For 13 crystals that contain titanium I ran LAK calculations in VASP 6.6.1 to get the mean nearest-neighbour distance, density and effective electron mass. The values are in the table.

\begin{tabular}{lrrr}
\hline
crystal & mean nearest-neighbour distance (Å) & density (g/cm³) & electron mass (mₑ) \\
\hline
TiSnPb2O6 (R3m) & 2.0913 & 8.4 & 1.186 \\
Ti2Bi2O7 (Fd-3m) & 2.0663 & 7.3 & 1.163 \\
SrTiBi2O6 (R32) & 2.0774 & 6.4 & 1.013 \\
Sr2TiPbO6 (Fm-3m) & 2.1674 & 6.3 & 0.365 \\
Ba2ZrTiO6 (Fm-3m) & 2.2036 & 6.0 & 0.720 \\
CdTiO3 (R-3) & 1.9816 & 5.6 & 2.048 \\
Sr2ZrTiO6 (Fm-3m) & 2.1622 & 5.1 & 0.682 \\
TiNiSi (half-Heusler) & 2.4235 & 5.1 & 1.001 \\
BaTiSe3 (P3m1) & 2.7586 & 5.0 & 1.075 \\
TiO2 (fluorite) & 2.0953 & 4.7 & 0.922 \\
HfTiS4 (I-4m2) & 2.4517 & 4.3 & 0.318 \\
Mg3Ti2ZnSi2O12 (P1) & 1.7809 & 3.6 & 3.765 \\
TiO2 (P3\_221) & 1.8224 & 2.2 & 1.293 \\
\hline
\end{tabular}

Mg3Ti2ZnSi2O12 has the largest effective electron mass in the table (3.765 mₑ), and HfTiS4 has the smallest effective electron mass (0.318 mₑ). Crystals with a larger mean nearest-neighbour distance mostly have a smaller effective electron mass, though not in every case. BaTiSe3 and Sr2ZrTiO6 do not fit the trend: mean nearest-neighbour distance 2.7586 Å against 2.1622 Å, yet effective electron mass 1.075 mₑ against 0.682 mₑ, so the effective electron mass of BaTiSe3 is larger.